This table covers 12 platinum-doped crystals. Its columns give the change in volume per atom and maximum atomic spin moment. The numbers come from PBEsol calculations run in the unnamed plane-wave code.

```json
[
  {"crystal": "EuCo9Si2", "crystal structure": "I4_1/amd", "defect": "Pt-doped, cell of 24 atoms", "change in volume (%)": 1.863, "max. spin moment of an atom (μB)": 6.39},
  {"crystal": "MnPd", "crystal structure": "CsCl type", "defect": "Pt-doped, cell of 32 atoms", "change in volume (%)": 0.020, "max. spin moment of an atom (μB)": 3.85},
  {"crystal": "Fe2Co3Ni3", "crystal structure": "P-4m2", "defect": "Pt-doped, cell of 32 atoms", "change in volume (%)": 1.679, "max. spin moment of an atom (μB)": 2.71},
  {"crystal": "FeCo4Ni4", "crystal structure": "I4/mmm", "defect": "Pt-doped, cell of 27 atoms", "change in volume (%)": 2.045, "max. spin moment of an atom (μB)": 2.62},
  {"crystal": "FeCo3", "crystal structure": "P4/mmm", "defect": "Pt-doped, cell of 32 atoms", "change in volume (%)": 1.596, "max. spin moment of an atom (μB)": 2.49},
  {"crystal": "FeNiCu", "crystal structure": "P3m1", "defect": "Pt-doped, cell of 27 atoms", "change in volume (%)": 1.821, "max. spin moment of an atom (μB)": 2.46},
  {"crystal": "FeCoNi", "crystal structure": "P3m1", "defect": "Pt-doped, cell of 27 atoms", "change in volume (%)": 1.774, "max. spin moment of an atom (μB)": 2.44},
  {"crystal": "MnAlFe2", "crystal structure": "Immm", "defect": "Pt-doped, +0.75% biaxial strain in the (100) plane, cell of 32 atoms", "change in volume (%)": 0.977, "max. spin moment of an atom (μB)": 2.28},
  {"crystal": "CrIr3", "crystal structure": "Cu3Au type", "defect": "Pt-doped, cell of 32 atoms", "change in volume (%)": 0.253, "max. spin moment of an atom (μB)": 1.74},
  {"crystal": "Co", "crystal structure": "hcp", "defect": "Pt-doped, cell of 36 atoms", "change in volume (%)": 1.569, "max. spin moment of an atom (μB)": 1.69},
  {"crystal": "Co3W", "crystal structure": "P6_3/mmc", "defect": "Pt-doped, cell of 24 atoms", "change in volume (%)": 2.148, "max. spin moment of an atom (μB)": 0.36},
  {"crystal": "TiAu2", "crystal structure": "I4/mmm", "defect": "Pt-doped, cell of 27 atoms", "change in volume (%)": -0.499, "max. spin moment of an atom (μB)": 0.29}
]
```

Let us start with the change in volume per atom. Pt-doped Co3W has the largest change in volume per atom in the table, at 2.148 %. Pt-doped TiAu2 has the smallest, at -0.499 %. We looked for a connection between the maximum atomic spin moment and the change in volume per atom. In this table, none is clearly visible.